Density of states near the Fermi level, surface energy and work function across a set of films with (001) faces

For 10 films with (001) faces, we calculated the density of states near the Fermi level, surface energy and work function with rev-vdW-DF2 in CP2K 2026.2, and the results are listed in the table.

```
crystal       crystal structure    film  DOS within 0.2 eV of the Fermi level (states/eV per atom)  surface energy (J/m²)  work function (eV)
HfTa2C3(001)             I4/mmm  13.5 Å                                                       0.32                  2.116                 3.9
Hf2TaC3(001)               Immm  14.5 Å                                                       0.33                  3.766                 3.6
Zr2HfN3(001)             I4/mmm  20.6 Å                                                       0.34                  1.894                 2.4
ZrN(001)              rock salt  11.4 Å                                                       0.35                  1.763                 2.5
ZrHfN2(001)            I4_1/amd   6.8 Å                                                       0.40                  1.877                 2.6
PdSn(001)                  Pnma  12.6 Å                                                       0.49                  1.094                 4.4
WSi2(001)                I4/mmm  11.7 Å                                                       0.52                  2.697                 4.7
HfTiN2(001)                Pmmn  12.5 Å                                                       0.52                  3.233                 3.7
WMo2(001)                  Fmmm  13.4 Å                                                       0.79                  3.113                 4.7
VPt2(001)                  Immm   8.4 Å                                                       1.28                  2.627                 5.4
```

Of all the crystals listed, VPt2(001) has the highest density of states near the Fermi level (1.28 states/eV per atom) and HfTa2C3(001) the lowest (0.32 states/eV per atom). In most cases, going to a crystal with a higher density of states near the Fermi level also brings a larger work function. A counterexample is ZrN(001), which has a higher density of states near the Fermi level than HfTa2C3(001) (0.35 states/eV per atom against 0.32 states/eV per atom) and still a work function that is smaller (2.5 eV against 3.9 eV). The mean density of states near the Fermi level is 0.38 states/eV per atom for the 5 crystals that contain hafnium and 0.69 states/eV per atom for all the others.